## Table of formation energy, density and mean nearest-neighbour distance for crystals of space group Cmmm

We calculated the formation energy, density and mean nearest-neighbour distance of 11 crystals of space group Cmmm with rev-vdW-DF2 in CP2K 2026.2. The table reports the results. Unlike the other columns, the mean atomic mass requires no calculation beyond the formula.

| crystal | formation energy (eV/atom) | mean atomic mass (u) | density (g/cm³) | mean nearest-neighbour distance (Å) |
|---|---|---|---|---|
| Ta3NbC4 | −0.733 | 85.5 | 12.85 | 2.2173 |
| ScInN2 | −0.957 | 46.9 | 6.36 | 2.2538 |
| Li7Ge2 | −0.312 | 21.5 | 2.27 | 2.6501 |
| AlW | 0.044 | 105.4 | 11.42 | 2.6947 |
| TaMo3 | −0.075 | 117.2 | 11.98 | 2.7263 |
| Li7Sn2 | −0.364 | 31.8 | 2.90 | 2.7760 |
| TaAl | −0.213 | 104.0 | 10.35 | 2.8207 |
| TiTa | 0.064 | 114.4 | 10.92 | 2.8270 |
| K2Ca2BrCl5 | −2.367 | 41.6 | 2.19 | 2.8367 |
| Li7Pb2 | −0.298 | 51.4 | 4.41 | 2.8408 |
| Rb2Ca2BrCl5 | −2.418 | 50.8 | 2.66 | 2.8941 |

On the whole, the crystals with the higher density are also those with the higher mean atomic mass. The tendency does not hold for Ta3NbC4 and TiTa. Although the density is higher for Ta3NbC4, at 12.85 g/cm³ compared with 10.92 g/cm³, its mean atomic mass of 85.5 u is lower than the 114.4 u of TiTa. Density is mean atomic mass over volume per atom. The atoms of TiTa are heavier than those of Ta3NbC4. The volume per atom of TiTa, at 17.40 Å³, exceeds that of Ta3NbC4, at 11.05 Å³, by a greater factor. Hence TiTa is the less dense of the two. The 4 crystals that contain tantalum have a mean density of 11.53 g/cm³. The others average 4.60 g/cm³.